Crystals of space group C2 that contain bismuth compared by band gap and formation energy

For 8 crystals of space group C2 that contain bismuth, the band gap and formation energy were calculated with PBEsol, using VASP. The results are collected in the table that follows. The mean atomic mass is included for reference. It depends only on the formula and not on any calculation.

| crystal | mean atomic mass (u) | band gap (eV) | formation energy (eV/atom) |
|---|---|---|---|
| Al2BBiO6 | 37.0 | 3.5 | -2.4098 |
| Li4TaNb2BiO12 | 39.8 | 1.5 | -2.2861 |
| V2AgBiO7 | 48.2 | 1.7 | -1.8796 |
| BaLaBiI8 | 136.4 | 1.2 | -1.3465 |
| AuPdSn6Bi2 | 143.4 | 0.0 | -0.1681 |
| BiSbTe2Se | 133.0 | 0.0 | -0.1108 |
| CuAuSn6Bi2 | 139.1 | 0.0 | -0.0324 |
| AlCuBi2P2 | 95.1 | 0.0 | 0.0556 |

The formation energy ranges from -2.4098 eV/atom for Al2BBiO6 to 0.0556 eV/atom for AlCuBi2P2. A larger band gap usually goes along with a lower formation energy, although the pattern is not strict. One departure from the rule concerns V2AgBiO7 and Li4TaNb2BiO12. Although V2AgBiO7 has the larger band gap (1.7 eV, compared with 1.5 eV), its formation energy of -1.8796 eV/atom is higher than the -2.2861 eV/atom of Li4TaNb2BiO12. The 3 crystals that contain oxygen have a mean formation energy of -2.1918 eV/atom, the others one of -0.3204 eV/atom. Measured band gaps are usually larger than those obtained with PBEsol.